## Crystals that contain chlorine and their calculated longitudinal speed of sound and volume per atom

The following values are calculated, not measured: longitudinal speed of sound and volume per atom for 8 crystals that contain chlorine, obtained with SevenNet-0 in SevenNet.

| crystal | longitudinal speed of sound (km/s) | volume per atom (Å³) |
|---|---|---|
| LiAgCl2 (Pmn2_1) | 3.225 | 24.5 |
| Ti2NClF2 (Pmmm) | 7.268 | 13.7 |
| LiCl (rock salt) | 5.873 | 16.9 |
| Cs2ClF (R-3m) | 2.635 | 35.6 |
| Cu4ICl3 (P-43m) | 3.800 | 21.7 |
| Na3ICl2 (C2/c) | 3.396 | 27.0 |
| Cs3Mg3Br7Cl2 (C2/m) | 2.634 | 33.1 |
| LaSmCl6 (P-6) | 3.726 | 26.4 |

The volume per atom and the longitudinal speed of sound broadly move in opposite directions. Crystals with a larger volume per atom mostly have a lower longitudinal speed of sound. This does not hold for Cs2ClF and Cs3Mg3Br7Cl2. Although the volume per atom of Cs2ClF is larger (35.6 Å³ compared with 33.1 Å³), its longitudinal speed of sound is higher (2.635 km/s compared with 2.634 km/s).